### Computed density and mean nearest-neighbour distance across crystals of three elements

Calculations with r2SCAN in VASP 6.6.1 give the density and mean nearest-neighbour distance shown here. The set holds 17 crystals of three elements. One column is different. The mean atomic mass comes from the formula, not from the calculations.

```
crystal,structure,density (g/cm³),mean atomic mass (u),mean nearest-neighbour distance (Å)
In4CuAg,I422,8.31,105.12,2.85
CaTl2Sn,P4/mmm,8.49,141.89,3.36
TiSnO4,Cmmm,5.64,38.43,1.98
Si5Ge4C5,Cm,4.26,35.07,1.92
FeCoNi,Pmm2,8.67,57.82,2.43
Zr4Nb3N7,C2/m,7.60,52.98,2.21
Si2Ge7Sn,R3m,4.85,68.33,2.45
Sr2AuN,Cmcm,6.80,96.55,2.69
Cd5Te3Se2,C2/m,7.00,110.28,2.87
LiMg2Ag3,P-3m1,6.08,63.19,2.80
Ta3WC2,P3m1,15.42,125.12,2.17
MgBeSe2,P3m1,3.68,47.81,2.32
TaReSi,Ima2,14.66,131.75,2.53
ZrHf2Al,Pmm2,9.45,118.80,3.03
TiNbO4,Cm,4.47,34.13,1.91
Pb2SeS3,Fmm2,6.61,98.26,2.46
Mn3PtC,P-4m2,9.85,74.38,2.14
```

- Mean nearest-neighbour distance spans from 1.91 Å for TiNbO4 to 3.36 Å for CaTl2Sn. So CaTl2Sn has the largest mean nearest-neighbour distance and TiNbO4 the smallest mean nearest-neighbour distance.
- Crystals with a higher mean atomic mass mostly have a larger mean nearest-neighbour distance as well. The trend is not strict.
- Not every crystal fits. Ta3WC2 has a higher mean atomic mass than LiMg2Ag3 (125.12 u against 63.19 u), but a smaller mean nearest-neighbour distance (2.17 Å against 2.80 Å).